Data brief on crystals that contain magnesium: effective hole mass and volume per atom

Below are the effective hole mass and volume per atom of 17 crystals that contain magnesium, each calculated with LDA using SIESTA. Whether each crystal here can actually be made is beyond what these calculations show. Some exist only on paper.

| crystal | structure | hole mass (mₑ) | volume per atom (Å³) |
|---|---|---|---|
| MgZnW2O8 | P2 | 2.136 | 10.59 |
| Mg4HfSiO8 | F-43m | 2.469 | 10.24 |
| MgZn2S3 | Pmn2_1 | 0.469 | 20.05 |
| MgZn6CdO8 | Cm | 0.614 | 11.96 |
| MgZnSe2 | Pmc2_1 | 0.378 | 24.03 |
| BaMg2Bi2 | P-3m1 | 0.126 | 32.57 |
| CaMg2BiAs | P3m1 | 0.196 | 25.35 |
| MgPbF4 | P4/mmm | 1.820 | 12.94 |
| Mg2ZnC3N6 | C2/m | 0.947 | 10.44 |
| Mg5HgO6 | P-6m2 | 0.590 | 12.07 |
| CaMgSe2 | C2/m | 0.374 | 26.87 |
| MgHgS2 | P3m1 | 0.281 | 23.29 |
| Ca3MgSe4 | Imm2 | 0.360 | 28.48 |
| Mg4Te2SeS | P4mm | 0.540 | 22.27 |
| Mg2PI | P3m1 | 0.438 | 28.99 |
| MgZnSe2 | R3m | 0.318 | 23.59 |
| CaMg2Bi2 | P-3m1 | 0.104 | 28.63 |

Where the effective hole mass is larger, the volume per atom is usually smaller. I note an exception in Mg2PI and MgHgS2. The effective hole mass is 0.438 mₑ for Mg2PI and 0.281 mₑ for MgHgS2, and the volume per atom is 28.99 Å³ and 23.29 Å³, so the volume per atom of Mg2PI is larger. For the 4 entries that contain oxygen, the mean effective hole mass comes to 1.452 mₑ. For the others it is 0.489 mₑ.